Computed transverse speeds of sound of crystals that contain tellurium

The data cover 15 crystals that contain tellurium. Their transverse speeds of sound were computed in LAMMPS 22 Jul 2025 at the Stillinger-Weber level. The mean atomic mass was taken from the formula, not from the calculations.

| crystal | structure | transverse speed of sound (km/s) | mean atomic mass (u) |
|---|---|---|---|
| Zn4TeSeS2 | P3m1 | 2.8 | 66.5 |
| ZnCd3TeS3 | R3m | 2.6 | 78.3 |
| ZnCd3TeSe2S | Cm | 2.3 | 90.0 |
| Cd4TeSeS2 | P1 | 2.4 | 90.0 |
| Cd6TeSe4S | Cm | 2.3 | 95.8 |
| ZnTe | zinc blende | 1.9 | 96.5 |
| Cd4Te3Se | Amm2 | 1.9 | 113.9 |
| Cd5Te4Se | I-4 | 1.9 | 115.1 |
| ZnHgTeSe | Pmm2 | 1.7 | 118.1 |
| Cd3Hg2Te4S | Cm | 1.7 | 128.1 |
| Cd4Hg4Te6SeS | Pmm2 | 1.6 | 133.0 |
| Zn2CdHg3Te6 | Cm | 1.6 | 134.2 |
| Hg4TeSe3 | Pmm2 | 1.4 | 145.9 |
| Hg4Te3S | P-43m | 1.4 | 152.2 |
| HgTe | wurtzite | 1.3 | 164.1 |

- The transverse speed of sound ranges from 1.3 km/s for HgTe to 2.8 km/s for Zn4TeSeS2.
- The mean atomic mass and the transverse speed of sound tend to move in opposite directions. Where the mean atomic mass is higher, the transverse speed of sound is mostly lower.
- A mean transverse speed of sound of 1.5 km/s holds for the 7 crystals that contain mercury. The remaining crystals give a mean of 2.3 km/s.